**Point defects in crystals that contain lanthanum: distance to the site's neighbours, change in volume per atom and substitution energy**

VASP 6.6.1 calculations with PBEsol gave the distance to the site's neighbours, change in volume per atom and substitution energy of the 11 point defects in crystals that contain lanthanum set out in the table.

| crystal | crystal structure | defect | mean distance to neighbours (Å) | change in volume (%) | substitution energy (eV) |
|---|---|---|---|---|---|
| LaSb | rock salt | Ba-doped, cell of 32 atoms | 3.34 | 1.375 | 1.21 |
| La4Pb3 | I-43d | Ga-doped, cell of 28 atoms | 3.30 | −1.204 | 0.73 |
| LaZn | CsCl type | In-doped, cell of 32 atoms | 3.30 | 1.065 | −0.41 |
| LaTe | rock salt | I-doped, cell of 32 atoms | 3.23 | −0.072 | 0.78 |
| La2O3 | C2/m | F-doped, −1% biaxial strain in the (11-20) plane, cell of 30 atoms | 2.79 | 0.741 | 0.70 |
| NaLaTi2O6 | I-42m | Ca-doped, cell of 40 atoms | 2.69 | 0.316 | −2.46 |
| LaAl3Au | I4mm | Si-doped, cell of 25 atoms | 2.57 | −0.808 | 0.12 |
| LaZnNi | P-62m | Fe-doped, cell of 27 atoms | 2.54 | 0.264 | 1.15 |
| LaOs4P12 | Im-3 | Sb-doped, cell of 34 atoms | 2.52 | 2.081 | 1.55 |
| La3CuGeSe7 | P6_3 | As-doped, cell of 24 atoms | 2.33 | −0.350 | 2.03 |
| LaCoO3 | R-3c | Sn-doped, cell of 40 atoms | 2.04 | 4.305 | −0.89 |

No obvious pattern links the change in volume per atom of these crystals to their distance to the site's neighbours. Change in volume per atom runs from −1.204 % for Ga-doped La4Pb3 up to 4.305 % for Sn-doped LaCoO3. Splitting the table, the 3 crystals that contain oxygen average 1.787 % in change in volume per atom, and the rest average 0.294 %. The defects are neutral, and their energies are for atoms exchanged with the pure elements.